In this example we computed the formation energy, mean nearest-neighbour distance, Young's modulus and density of 11 crystals of space group Cm that contain phosphorus. Every calculation used SevenNet-l3i5 and was run in SevenNet 0.13.0.

```
crystal        formation energy (eV/atom)  mean nearest-neighbour distance (Å)  Young's modulus (GPa)  density (g/cm³)
TaWMoAsP2                         -0.5344                                2.487                 192.91            10.51
AlGa2In2P5                        -0.3827                                2.417                  93.90             3.99
AlGa2In2As2P3                     -0.3634                                2.446                  86.97             4.42
Ga4In2As3P3                       -0.3241                                2.451                  85.00             4.76
Al6Sb3AsP2                        -0.3214                                2.485                  67.57             3.56
Al2GaIn5As2P6                     -0.3152                                2.489                  85.62             4.31
Al6Sb3As2P                        -0.3121                                2.503                  63.93             3.70
AlGa2InSb2AsP                     -0.2471                                2.515                  63.85             4.82
Al3In5P4N4                        -0.2159                                2.131                  80.02             4.67
CuAgSi4P6                         -0.1725                                2.260                  83.50             3.50
Ga5Sb2PN2                          0.0117                                2.162                  34.92             5.62
```

Next we compared the formation energy with the Young's modulus. Crystals with a higher formation energy mostly had a lower Young's modulus, though not in every case. The trend breaks for CuAgSi4P6 and Al6Sb3As2P. Although the formation energy of CuAgSi4P6 is higher (-0.1725 eV/atom, compared with -0.3121 eV/atom for Al6Sb3As2P), the Young's modulus of CuAgSi4P6 is higher (83.50 GPa, compared with 63.93 GPa).